Crystals that contain sulfur: elastic constant C33, band gap and bulk modulus

Each of the 10 crystals that contain sulfur in the table was calculated with r2SCAN in the unnamed code, and the table gives the resulting elastic constant C33, band gap and bulk modulus.

| crystal | structure | C33 (GPa) | band gap (eV) | bulk modulus (GPa) |
|---|---|---|---|---|
| Li2CdSiS4 | I-4 | 61 | 3.74 | 43.54 |
| MgZn5Te5S | P3m1 | 101 | 1.07 | 49.36 |
| CdHgS2 | P-4m2 | 70 | 0.62 | 59.49 |
| KCrS2 | R-3m | 108 | 1.85 | 61.32 |
| BeCd2Se2S | I-4m2 | 94 | 1.72 | 62.01 |
| Mg2Zn2SeS3 | P3m1 | 115 | 2.45 | 64.96 |
| LiCuS | P4_2/mmc | 115 | 0.77 | 72.24 |
| Cu3AsS4 | I-42m | 110 | 0.00 | 82.13 |
| In2S3 | R-3c | 121 | 1.01 | 83.08 |
| Ga2CuPS2 | I-4m2 | 122 | 0.78 | 85.88 |

Crystals with a higher bulk modulus tend to have a higher elastic constant C33 as well, though not in every case. The tendency does not hold for Cu3AsS4 and Mg2Zn2SeS3. Although the bulk modulus of Cu3AsS4 is higher (82.13 GPa compared with 64.96 GPa), its elastic constant C33 of 110 GPa is lower than the 115 GPa of Mg2Zn2SeS3. The highest bulk modulus in the table belongs to Ga2CuPS2 (85.88 GPa), the lowest to Li2CdSiS4 (43.54 GPa).